Crystals that contain titanium: densities of states near the Fermi level

The table below lists the densities of states near the Fermi level of 14 crystals that contain titanium, calculated with LDA in Quantum ESPRESSO. The geometries entering these calculations come from a prior relaxation with PBE. Only the mean atomic mass stands apart from the calculated values, because it is determined by the formula.

```
crystal   structure  DOS within 0.2 eV of the Fermi level (states/eV per atom)  mean atomic mass (u)
Zr3TiN4      P4/mmm                                                       0.38                    47
TiAs      NiAs type                                                       0.84                    61
HfTi3CN3       Amm2                                                       0.38                    47
Ti2NbN2         R3m                                                       0.42                    43
HfTi2C3       P-3m1                                                       0.15                    52
TiNbO4         Cmmm                                                       0.59                    34
Hf3TiN4        R-3m                                                       0.32                    80
TiNb2CN2       I4mm                                                       0.41                    46
TiW2           Fmmm                                                       1.01                   139
TiNb2CN2      P-3m1                                                       0.43                    46
Ti2Ge          R-3m                                                       0.62                    56
TiC        P6_3/mmc                                                       0.13                    30
TiAl        WC type                                                       1.27                    37
ZrTi3Si4         Pm                                                       0.32                    43
```

Of the crystals in the table, TiAl has the highest density of states near the Fermi level, 1.27 states/eV per atom, and TiC the lowest, 0.13 states/eV per atom. Within this set of crystals, the density of states near the Fermi level and the mean atomic mass vary without any clear connection between them. For the 5 crystals that contain carbon, the mean density of states near the Fermi level is 0.30 states/eV per atom, and for all the others it is 0.64 states/eV per atom.